# Volume per atom and effective hole mass of crystals of three elements

For 6 crystals of three elements I calculated volume per atom and effective hole mass with AM05. The runs were done in VASP 6.6.1, and the results are in the table.

| crystal | structure | volume per atom (Å³) | hole mass (mₑ) |
|---|---|---|---|
| SrTiO3 | cubic perovskite | 11.9 | 1.134 |
| ScAlN2 | R-3m | 9.7 | 0.477 |
| NaSnP | P6_3mc | 25.4 | 0.474 |
| CaSiAs2 | I-42d | 23.6 | 0.255 |
| AlIn2N3 | P3m1 | 13.8 | 0.172 |
| RbPbI3 | cubic perovskite | 50.5 | 0.133 |

The volume per atom of RbPbI3 is the largest in the set (50.5 Å³), and that of ScAlN2 is the smallest (9.7 Å³). Crystals with a larger volume per atom tend to have a smaller effective hole mass, though not without exceptions. NaSnP and AlIn2N3 do not fit the tendency. The volume per atom of NaSnP is larger (25.4 Å³ against 13.8 Å³), while its effective hole mass is larger (0.474 mₑ against 0.172 mₑ).